Crystals of the Cu3Au type and their volumes per atom

I ran PBE calculations in VASP for 16 crystals of the Cu3Au type. The table gives their volumes per atom. The mean atomic mass is not a result of the calculations. It follows from the formula.

```
crystal  mean atomic mass (u)  volume per atom (Å³)
CdH3                    28.86                  8.50
PtC3                    57.78                  9.71
V3F                     42.96                 12.87
LuBe3                   50.50                 14.11
W3Si                   144.90                 15.37
GaS3                    41.48                 17.28
Mg3O                    22.23                 17.45
Mo3Pb                  123.76                 17.48
SbS3                    54.48                 19.01
EuS3                    62.04                 19.46
Ge3Se                   74.22                 20.78
CoSn3                  103.77                 22.21
PtSn3                  137.80                 23.32
KSb3                   101.09                 29.15
Pb3Cl                  164.26                 30.31
Cs3Ru                  124.95                 45.67
```

Cs3Ru has the largest volume per atom in the table, at 45.67 Å³. CdH3 has the smallest, at 8.50 Å³. Crystals with a higher mean atomic mass mostly have a larger volume per atom as well. It is a tendency, not a strict rule.

Compare W3Si with Ge3Se. W3Si has the higher mean atomic mass of the two, 144.90 u against 74.22 u. Its volume per atom is still smaller, 15.37 Å³ against 20.78 Å³. Similar mean atomic mass doesn't mean similar volume per atom here. Mo3Pb and Cs3Ru have 123.76 u and 124.95 u for the first, and 17.48 Å³ and 45.67 Å³ for the second.